The table below lists the lattice parameter b and volume per atom of 9 crystals of space group Immm that contain nitrogen, calculated with MACE-MPA-0+D3(BJ) in MACE.

```
crystal,b (Å),volume per atom (Å³)
YIn4N5,4.754,13.114
YSc2N3,4.641,12.387
YSc2In2N5,4.645,12.440
LuSc2N3,4.568,11.875
Sc3Al2N5,4.382,10.147
Sc4InN5,4.518,11.435
YSc4N5,4.573,11.906
YGa4N5,4.514,10.626
YAl4N5,4.380,9.694
```

- If one orders the crystals by lattice parameter b, the volume per atom values appear in the same order throughout.
- Going down the group in the series YAl4N5 9.694 Å³, YGa4N5 10.626 Å³, YIn4N5 13.114 Å³, the volume per atom increases at every step.
- Averaged over the 3 crystals that contain indium, the volume per atom is 12.330 Å³. For the rest of the table the mean is 11.106 Å³.
- YAl4N5 shows the smallest volume per atom (9.694 Å³), and YIn4N5 the largest (13.114 Å³).